# Density and mean nearest-neighbour distance for crystals of three elements

This table collects 12 crystals of three elements together with their density and mean nearest-neighbour distance. The values come from calculations with PBE, run in Quantum ESPRESSO 7.5. The mean atomic mass is worked out from the formula, not from the calculations.

```
crystal	structure	mean atomic mass (u)	density (g/cm³)	mean nearest-neighbour distance (Å)
Sr3CaPb12	Im-3m	174.3	9.087	3.53
Al2CuAg	P-6m2	56.3	6.051	2.65
GaInAs2	R3m	83.6	5.207	2.55
LaNi2Si2	I4/mmm	62.5	6.304	2.52
LaHO	P4/nmm	52.0	5.521	2.45
Ni2CuGe2	Pmma	65.2	8.138	2.44
Cu2SeS	P3m1	59.5	5.300	2.30
Ni2PCl	P-4m2	46.0	4.779	2.22
BaLiF3	cubic perovskite	40.3	5.051	2.19
ZrHfO4	Pban	55.6	8.074	2.07
TiNbO4	Pca2_1	34.1	4.812	1.94
LiAlO2	I4_1/amd	16.5	3.394	1.92
```

Crystals with a larger mean nearest-neighbour distance mostly have a higher mean atomic mass as well. The trend is not followed by Al2CuAg and Ni2CuGe2. The mean nearest-neighbour distance of Al2CuAg is larger (2.65 Å, against 2.44 Å for Ni2CuGe2), while the mean atomic mass of Al2CuAg, at 56.3 u, is lower than the 65.2 u of Ni2CuGe2. The largest mean nearest-neighbour distance belongs to Sr3CaPb12 (3.53 Å), and the smallest to LiAlO2 (1.92 Å).